Point defects in crystals that contain nitrogen: maximum gap near the Fermi level and maximum atomic spin moment

The maximum gap near the Fermi level and maximum atomic spin moment shown for the following 11 point defects in crystals that contain nitrogen were obtained by calculation, with PBEsol+D3(BJ) as the method and SIESTA as the code. The structures used here come from an earlier relaxation with PBE.

| crystal | crystal structure | defect | max. gap near the Fermi level (eV) | max. spin moment of an atom (μB) |
|---|---|---|---|---|
| Si5GeN8 | Pm | S-doped, cell of 28 atoms | 1.54 | 0.5 |
| Mg4Si3SnN8 | C2 | Ga-doped, cell of 32 atoms | 2.59 | 0.1 |
| Ge2SiN4 | P2_1/m | C-doped, cell of 28 atoms | 1.70 | 0.7 |
| Sn3N4 | Fd-3m | Al-doped, cell of 28 atoms | 0.33 | 0.1 |
| Mg2SiGeN4 | Pc | N vacancy (site 4 of 4), cell of 31 atoms | 1.77 | 0.3 |
| NaCNO | R3m | Na vacancy, cell of 31 atoms | 4.60 | 0.1 |
| Al2PN | R3m | P vacancy, +0.75% biaxial strain in the (0001) plane, cell of 27 atoms | 0.40 | 0.3 |
| SiGeN2O | Cm | Ge vacancy, −1.5% biaxial strain in the (001) plane, cell of 34 atoms | 2.62 | 0.8 |
| Si3N4 | I-43d | Si vacancy, cell of 27 atoms | 3.14 | 0.5 |
| GaAl3N4 | Pm | O-doped, cell of 32 atoms | 2.40 | 0.3 |
| Mg2SiSnN4 | C2 | Al-doped, cell of 32 atoms | 2.28 | 0.2 |

Among these crystals, the Na vacancy in NaCNO has the largest maximum gap near the Fermi level (4.60 eV) and Al-doped Sn3N4 the smallest (0.33 eV). No clear trend links the maximum gap near the Fermi level to the maximum atomic spin moment in the data shown. A similar maximum gap near the Fermi level does not mean a similar maximum atomic spin moment. For Ga-doped Mg4Si3SnN8 and the Ge vacancy in SiGeN2O, the maximum gap near the Fermi level is 2.59 eV and 2.62 eV, while the maximum atomic spin moment is 0.1 μB and 0.8 μB.